**Maximum shift of a host atom and outward shift of the neighbours of tellurium vacancies in crystals that contain tellurium**

For 14 tellurium vacancies in crystals that contain tellurium, the maximum shift of a host atom and outward shift of the neighbours given below were obtained from Stillinger-Weber calculations performed in LAMMPS.

| crystal | crystal structure | defect | max. shift of a host atom (Å) | mean outward shift of neighbours (Å) |
|---|---|---|---|---|
| Cd6Te2Se3S | P3m1 | Te vacancy (site 1 of 2), cell of 35 atoms | 0.171 | -0.1 |
| Cd4Te3Se | R3m | Te vacancy, −3% biaxial strain in the (111) plane, cell of 31 atoms | 0.212 | -0.1 |
| Cd2HgTe2Se | P3m1 | Te vacancy (next to 3 Cd and 1 Hg), cell of 23 atoms | 2.789 | -0.8 |
| CdHgTeSe | P3m1 | Te vacancy, cell of 35 atoms | 0.154 | -0.1 |
| Zn3TeSeS | P3m1 | Te vacancy, cell of 23 atoms | 0.149 | -0.1 |
| Zn4TeSeS2 | P3m1 | Te vacancy (site 1 of 2), cell of 47 atoms | 0.220 | -0.2 |
| Zn2TeSe | P3m1 | Te vacancy (site 1 of 3), cell of 35 atoms | 0.136 | -0.1 |
| HgTe | zinc blende | Te vacancy, cell of 31 atoms | 0.000 | 0.0 |
| Zn3Cd3Te5Se | P3m1 | Te vacancy (site 4 of 5), cell of 35 atoms | 0.147 | -0.1 |
| Cd3TeS2 | P3m1 | Te vacancy, −3% biaxial strain in the (0001) plane, cell of 23 atoms | 0.491 | -0.3 |
| Zn3Hg3Te5Se | P3m1 | Te vacancy (site 4 of 5), cell of 35 atoms | 0.157 | -0.1 |
| CdHgTeS | P3m1 | Te vacancy, cell of 35 atoms | 2.790 | -0.8 |
| ZnHg2Te3 | Cm | Te vacancy (site 4 of 6), cell of 23 atoms | 2.591 | -0.6 |
| Cd2TeSe | C222 | Te vacancy, −3.6% biaxial strain in the (110) plane, cell of 31 atoms | 0.149 | -0.1 |

For the majority of entries, a larger maximum shift of a host atom is accompanied by a smaller outward shift of the neighbours. Averaged over the 6 crystals that contain mercury, the maximum shift of a host atom is 1.413 Å. For the remaining crystals, the mean is 0.209 Å.